Films that contain bismuth: surface energy and mean nearest-neighbour distance

UPET 0.3.1 calculations with PET-OMat-S supplied the surface energy and mean nearest-neighbour distance of the 11 films that contain bismuth tabulated below.

```
crystal            crystal structure   film  surface energy (J/m²)  mean nearest-neighbour distance (Å)
Mg3Bi2(11-20)                  P-3m1  7.1 Å                    0.4                                2.946
Ge2BiSbTe5(010)                   Cm  9.2 Å                    0.1                                2.846
VMnBi2(11-20)                  P-3m1  8.4 Å                    0.7                                2.798
Zr6GeBi2(10-10)                P-62m  6.6 Å                    1.1                                2.841
Ga2AuBi3(11-20)               P6/mmm  5.4 Å                    0.2                                2.883
IrBi2(010)                    P2_1/c  6.8 Å                    0.6                                2.696
PdBi2(100)                    I4/mmm  5.0 Å                    0.5                                2.888
Ni4BiAs3(100)                   Imm2  9.2 Å                    0.8                                2.376
ZnHgBiBr(11-20)                 P3m1  4.7 Å                    0.0                                2.680
ScBi(001)                  rock salt  5.9 Å                    0.4                                2.988
Bi2Sb2Te3Se3(010)                 Cm  4.2 Å                    0.1                                2.696
```

The surface energy ranges from 0.0 J/m² for ZnHgBiBr(11-20) to 1.1 J/m² for Zr6GeBi2(10-10). No clear relation between mean nearest-neighbour distance and surface energy appears in this table. Similar mean nearest-neighbour distance does not imply similar surface energy: Ge2BiSbTe5(010) (2.846 Å, 0.1 J/m²) and Zr6GeBi2(10-10) (2.841 Å, 1.1 J/m²) show this.